## Crystals of space group P2/m that contain nitrogen: calculated lattice parameter b, lattice parameter c and volume per atom

Using CP2K at the rev-vdW-DF2 level, we calculated the lattice parameter b, lattice parameter c and volume per atom of 7 crystals of space group P2/m that contain nitrogen. The results are tabulated below.

| crystal | b (Å) | c (Å) | volume per atom (Å³) |
|---|---|---|---|
| SrZn2N2 | 3.428 | 5.6213 | 15.0 |
| ZrTi2NbN4 | 3.089 | 5.3926 | 10.5 |
| Ti2NbMoN4 | 3.032 | 5.3456 | 10.0 |
| ZrHfCN | 3.261 | 5.6542 | 12.3 |
| SrCaBrN | 3.835 | 7.5141 | 22.8 |
| HfTi2NbN4 | 3.081 | 5.3467 | 10.4 |
| HfTiNb2N4 | 3.095 | 5.4262 | 10.6 |

The largest lattice parameter c in the table belongs to SrCaBrN, at 7.5141 Å, and the smallest to Ti2NbMoN4, at 5.3456 Å. Sorting the table by lattice parameter b shows the lattice parameter c generally increasing as well, with some exceptions. For SrZn2N2 and ZrHfCN the pattern is reversed: SrZn2N2 has the larger lattice parameter b (3.428 Å vs 3.261 Å) but the smaller lattice parameter c (5.6213 Å vs 5.6542 Å). The mean lattice parameter c is 5.3778 Å among the 4 crystals that contain niobium and 6.2632 Å among the rest.